Results for crystals of space group P2/m: mean nearest-neighbour distance and density

We calculate mean nearest-neighbour distance and density for 12 crystals of space group P2/m with PBEsol, running the unnamed code, and list the results below. The mean atomic mass follows from the formula of each crystal and is no output of the calculations.

| crystal | mean atomic mass (u) | mean nearest-neighbour distance (Å) | density (g/cm³) |
|---|---|---|---|
| MgCo3O4 | 33.1 | 2.0553 | 6.154 |
| VCuCl2F | 40.9 | 2.2103 | 4.045 |
| SrCu2N2 | 48.5 | 2.0260 | 5.930 |
| Mg4TeSe2S | 51.9 | 2.7236 | 4.112 |
| VMoC | 53.0 | 2.0419 | 7.682 |
| VCuBr2F | 58.7 | 2.2940 | 5.108 |
| VCuI2F | 77.5 | 2.4032 | 5.736 |
| AgBiSeS | 107.0 | 2.7731 | 7.865 |
| Fe3Ag4Pd3Pt2 | 109.0 | 2.6781 | 12.270 |
| Pb2SeS | 131.4 | 2.9807 | 8.072 |
| Ti2TaNbW4 | 138.1 | 2.7306 | 14.264 |
| Ta3V | 148.4 | 2.7552 | 14.838 |

The table shows the mean atomic mass mostly following the mean nearest-neighbour distance: larger mean nearest-neighbour distance, higher mean atomic mass. Compare MgCo3O4 with SrCu2N2: the mean nearest-neighbour distance of MgCo3O4 is larger (2.0553 Å against 2.0260 Å), and still its mean atomic mass is lower, at 33.1 u against 48.5 u. Pb2SeS has the largest mean nearest-neighbour distance in the table, at 2.9807 Å, and SrCu2N2 the smallest, at 2.0260 Å.